For 9 films that contain germanium, the work function, density of states near the Fermi level and surface energy were calculated with PBEsol using GPAW 26.7.0, and the results are collected in the table below.

```json
[
  {"crystal": "GeSb(001)", "crystal structure": "rock salt", "film": "5.7 Å", "work function (eV)": 4.57, "DOS within 0.2 eV of the Fermi level (states/eV per atom)": 0.37, "surface energy (J/m²)": 0.273},
  {"crystal": "NaAlGe(100)", "crystal structure": "P4/nmm", "film": "12.4 Å", "work function (eV)": 3.33, "DOS within 0.2 eV of the Fermi level (states/eV per atom)": 0.10, "surface energy (J/m²)": 0.614},
  {"crystal": "Ge3C(11-20)", "crystal structure": "R3m", "film": "7.2 Å", "work function (eV)": 4.33, "DOS within 0.2 eV of the Fermi level (states/eV per atom)": 0.24, "surface energy (J/m²)": 0.731},
  {"crystal": "Si4GeC(010)", "crystal structure": "Imm2", "film": "7.2 Å", "work function (eV)": 4.86, "DOS within 0.2 eV of the Fermi level (states/eV per atom)": 0.24, "surface energy (J/m²)": 1.149},
  {"crystal": "PdPtSiGe(001)", "crystal structure": "P2_1/m", "film": "12.2 Å", "work function (eV)": 4.58, "DOS within 0.2 eV of the Fermi level (states/eV per atom)": 0.33, "surface energy (J/m²)": 1.268},
  {"crystal": "TiNiGe2(100)", "crystal structure": "Pmn2_1", "film": "7.8 Å", "work function (eV)": 4.37, "DOS within 0.2 eV of the Fermi level (states/eV per atom)": 0.60, "surface energy (J/m²)": 1.296},
  {"crystal": "Si2GeSnC2(010)", "crystal structure": "Cm", "film": "5.2 Å", "work function (eV)": 5.01, "DOS within 0.2 eV of the Fermi level (states/eV per atom)": 0.40, "surface energy (J/m²)": 1.489},
  {"crystal": "ZrTiSi2Ge2(100)", "crystal structure": "C2", "film": "4.4 Å", "work function (eV)": 4.16, "DOS within 0.2 eV of the Fermi level (states/eV per atom)": 0.57, "surface energy (J/m²)": 1.498},
  {"crystal": "Ni4SiGe(100)", "crystal structure": "Pmn2_1", "film": "5.6 Å", "work function (eV)": 4.95, "DOS within 0.2 eV of the Fermi level (states/eV per atom)": 0.66, "surface energy (J/m²)": 2.042}
]
```

The surface energy and the density of states near the Fermi level broadly move together. A crystal with a higher surface energy will usually have a higher density of states near the Fermi level, though not always. Si4GeC(010) and GeSb(001) go against this tendency. The surface energy is higher for Si4GeC(010) (1.149 J/m²) than for GeSb(001) (0.273 J/m²), whereas the density of states near the Fermi level of Si4GeC(010), 0.24 states/eV per atom, is lower than that of GeSb(001), 0.37 states/eV per atom. Of the crystals in the table, 5 contain silicon. Their mean surface energy is 1.489 J/m², whereas that of the rest is 0.729 J/m². The surface energy ranges from 0.273 J/m² for GeSb(001) to 2.042 J/m² for Ni4SiGe(100).